Computed density of states near the Fermi level and defect formation energy for a set of point defects in crystals that contain germanium

Calculations with r2SCAN in VASP 6.6.1 supply the density of states near the Fermi level and defect formation energy of the 12 point defects in crystals that contain germanium shown below.

```
crystal     crystal structure                                                       defect  DOS within 0.4 eV of the Fermi level (states/eV per atom)  defect formation energy (eV)
SiGe2Pb                Pmn2_1                                 Pb vacancy, cell of 31 atoms                                                       0.24                           1.8
GeSn2Te4                 C2/m                   Te vacancy (5-fold site), cell of 34 atoms                                                       0.37                           0.8
Ti4Si5Ge3                  C2            Ti-on-Ge antisite (site 3 of 3), cell of 36 atoms                                                       0.41                           0.3
Co9Ge4B2                I-42m                             H interstitial, cell of 31 atoms                                                       0.48                           0.1
W4Si5Ge3                 Amm2          W vacancy (next to 6 Ge and 4 Si), cell of 23 atoms                                                       0.20                           2.7
Si4Ge2SnC3               P3m1            Si-on-Ge antisite (site 2 of 2), cell of 30 atoms                                                       0.13                          -0.3
RhGe                     Pnma                          Ge-on-Rh antisite, cell of 32 atoms                                                       0.31                           0.8
SrNi2Ge              P6_3/mmc                          Ge-on-Ni antisite, cell of 32 atoms                                                       0.56                           0.2
Si3Ge7C4                  R3m                            Ge interstitial, cell of 43 atoms                                                       0.16                           2.3
Pd5GeSn                P4/mmm                  Pd vacancy (12-fold site), cell of 27 atoms                                                       0.25                           1.1
Si5GeSn2                  R3m                          Sn-on-Ge antisite, cell of 32 atoms                                                       0.04                           0.3
PdPtGe                  P-62m  Pt-on-Ge antisite (next to 3 Pd and 6 Pt), cell of 27 atoms                                                       0.45                           3.0
```

At the upper end of the range in defect formation energy stands the Pt-on-Ge antisite in PdPtGe, with 3.0 eV. At the lower end stands the Si-on-Ge antisite in Si4Ge2SnC3, with -0.3 eV. For the crystals listed, knowledge of the defect formation energy gives little indication of the density of states near the Fermi level.

Only neutral defects are treated, and the pure elements serve as the reservoirs with which atoms are exchanged.